# Calculated surface energy and electron affinity of films with (001) faces that contain oxygen

This table contains calculated surface energy and electron affinity for 10 films with (001) faces that contain oxygen. Method: PBEsol. Code: Quantum ESPRESSO 7.5.

| crystal | crystal structure | film | surface energy (J/m²) | electron affinity (eV) |
|---|---|---|---|---|
| ZnSi2SnO6(001) | C2/c | 5.1 Å | 0.603 | 2.813 |
| CaTiO3(001) | Pnma | 5.3 Å | 0.989 | 2.973 |
| GeO2(001) | P4_12_12 | 5.4 Å | 1.577 | 6.022 |
| ZrTiO4(001) | P2/c | 5.1 Å | 1.100 | 3.315 |
| RhO2(001) | rutile | 6.2 Å | 2.063 | 5.357 |
| HfTiO4(001) | P2/c | 7.6 Å | 1.192 | 3.682 |
| YCrO3(001) | Pnma | 7.8 Å | 1.666 | 3.550 |
| SrHfO3(001) | Pnma | 11.5 Å | 1.347 | 2.014 |
| Ba2PdO3(001) | Immm | 13.2 Å | 0.463 | 2.267 |
| ScNbO4(001) | P2/c | 7.6 Å | 1.401 | 3.752 |

No crystal in the table exceeds GeO2(001) in electron affinity (6.022 eV), and none falls below SrHfO3(001) (2.014 eV). The table shows a broad positive relation between surface energy and electron affinity: a higher surface energy usually accompanies a larger electron affinity. A deviation: SrHfO3(001) has surface energy 1.347 J/m² and electron affinity 2.014 eV, while CaTiO3(001) has surface energy 0.989 J/m² and electron affinity 2.973 eV. Although the surface energy of SrHfO3(001) is higher, its electron affinity is smaller.